### Calculated volume per atom and density of crystals of two elements

The table lists the volume per atom and density of 11 crystals of two elements, calculated with PET-MAD-S 1.6 in UPET 0.3.1. Mean atomic mass: from the formula, not computed.

| crystal | mean atomic mass (u) | volume per atom (Å³) | density (g/cm³) |
|---|---|---|---|
| KI (rock salt) | 83 | 44.30 | 3.11 |
| K3P (P6_3/mmc) | 37 | 35.21 | 1.75 |
| Sr2N (R-3m) | 63 | 29.27 | 3.58 |
| SiGe2 (I-4m2) | 58 | 21.88 | 4.38 |
| CaSi2 (CdI2 type) | 32 | 21.31 | 2.50 |
| HfTi2 (C2/m) | 91 | 19.41 | 7.82 |
| TaW2 (I4/mmm) | 183 | 16.54 | 18.36 |
| W5Mo3 (P2) | 151 | 15.90 | 15.76 |
| WMo (Pmmm) | 140 | 15.89 | 14.62 |
| CoGe (P2_13) | 66 | 11.92 | 9.16 |
| CuH2 (rutile) | 22 | 7.05 | 5.15 |

KI has the largest volume per atom in the table (44.30 Å³), and CuH2 has the smallest volume per atom (7.05 Å³). Where the density is higher, the volume per atom is usually smaller. TaW2 has a higher density than CuH2 (18.36 g/cm³ against 5.15 g/cm³). Its volume per atom is nevertheless larger: 16.54 Å³ against 7.05 Å³. The larger volume per atom of TaW2 is outweighed by its heavier atoms, 183 u on average against 22 u for CuH2. That is why TaW2 is denser.